Values of mean nearest-neighbour distance and formation energy for crystals that contain molybdenum

In the following table, 9 crystals that contain molybdenum are compared by their mean nearest-neighbour distance and formation energy, as calculated with rVV10 in the unnamed code. The mean atomic mass is not a calculated result but follows directly from the chemical formula.

| crystal | structure | mean nearest-neighbour distance (Å) | mean atomic mass (u) | formation energy (eV/atom) |
|---|---|---|---|---|
| VMoI6 | P-31m | 2.79 | 113.54 | -0.70 |
| MoTeSe | Pnma | 2.63 | 100.84 | -0.37 |
| TiNbMo2Te8 | Pmm2 | 2.78 | 112.79 | -0.29 |
| MoSnSe2S2 | Cm | 2.50 | 72.79 | -0.42 |
| WMoSe3S | P3m1 | 2.53 | 91.46 | -0.61 |
| WMoSn2S8 | Pmm2 | 2.48 | 64.47 | -0.43 |
| MoTeSe | P-3m1 | 2.64 | 100.84 | -0.36 |
| Mo5Te2Se8 | Cm | 2.59 | 91.11 | -0.50 |
| WMo3Te6Se2 | P3m1 | 2.71 | 116.27 | -0.22 |

A larger mean nearest-neighbour distance tends to go with a higher mean atomic mass, although the relation is not strict. The tendency does not hold for VMoI6 and WMo3Te6Se2: VMoI6 has the larger mean nearest-neighbour distance of the two, 2.79 Å against 2.71 Å, but its mean atomic mass, 113.54 u, is lower than that of WMo3Te6Se2, 116.27 u.